The table lists 12 crystals that contain silver. For each, it gives the elastic constant C11, mean nearest-neighbour distance and elastic constant C12. All values were calculated with LDA in SIESTA 5.4.2.

```
crystal            structure  C11 (GPa)  mean nearest-neighbour distance (Å)  C12 (GPa)
AgPO3                    R-3        369                                 1.83     141.14
MgAgF3      cubic perovskite        210                                 2.08      68.27
LiAgSnN2               P-4m2        200                                 2.16      94.50
LiAgPbN2               P-4m2        148                                 2.26     101.28
NiAg2Sn              Heusler        113                                 2.75     138.40
Ag2O                   Pn-3m        104                                 2.02     107.94
AgGaS2                 I-42d         99                                 2.33      72.60
AlCd2AgS4              I-42m         92                                 2.35      67.92
Cs2InAgCl6             Fm-3m         70                                 2.74      25.16
AgInTe2                I-42d         65                                 2.73      47.32
AlCd2AgTe4             I-42m         64                                 2.68      44.81
AgI                 wurtzite         48                                 2.77      38.03
```

Among these crystals, AgI has the largest mean nearest-neighbour distance. AgPO3 has the smallest one. Compare the elastic constant C11 with the mean nearest-neighbour distance. Crystals with a higher elastic constant C11 mostly have a smaller mean nearest-neighbour distance. This is a tendency, not a rule. Not every pair fits. NiAg2Sn has the higher elastic constant C11, 113 GPa compared with 92 GPa for AlCd2AgS4. Its mean nearest-neighbour distance, 2.75 Å, is larger than the 2.35 Å of AlCd2AgS4. The same kind of exception appears with LiAgSnN2 and Ag2O. LiAgSnN2 has the higher elastic constant C11 of the two. It has 200 GPa, and Ag2O has 104 GPa. The mean nearest-neighbour distance of LiAgSnN2 is nonetheless larger. LiAgSnN2 has 2.16 Å, and Ag2O has 2.02 Å.